Below are density of states near the Fermi level, density and volume per atom for 13 crystals of space group I4/mcm. The values were computed with PBE, using VASP 6.6.1. Mean atomic mass is fixed by the formula and is not a calculated quantity.

```
crystal,DOS within 0.2 eV of the Fermi level (states/eV per atom),mean atomic mass (u),density (g/cm³),volume per atom (Å³)
PtPb2,0.5,203,13.74,24.5
ZnPb2,0.4,160,9.96,26.7
Hf2Ge,0.4,143,12.24,19.4
Ta2Ni,1.0,140,14.79,15.7
Hf2Ni,1.0,139,12.83,17.9
Ta2Si,0.6,130,13.28,16.2
Hf2Al,1.0,128,10.42,20.4
MgHg2N2,0.8,91,8.58,17.5
Zr2Ni,1.1,80,7.23,18.5
Zr2Al,1.1,70,5.50,21.1
RbAgF3,0.2,50,4.77,17.4
SrNbO3,0.3,46,5.69,13.3
Na2Zn,0.4,37,2.26,27.2
```

- The highest density belongs to Ta2Ni, at 14.79 g/cm³. The lowest belongs to Na2Zn, at 2.26 g/cm³.
- As a tendency, density is higher in crystals whose mean atomic mass is higher.
- ZnPb2 and Ta2Si depart from this. The mean atomic mass of ZnPb2 is higher (160 u against 130 u), but its density is lower (9.96 g/cm³ against 13.28 g/cm³).
- The density of ZnPb2 is below that of Ta2Si while its mean atomic mass is higher. Density is mean atomic mass divided by volume per atom, and the atoms of ZnPb2 take up more room (26.7 Å³ against 16.2 Å³).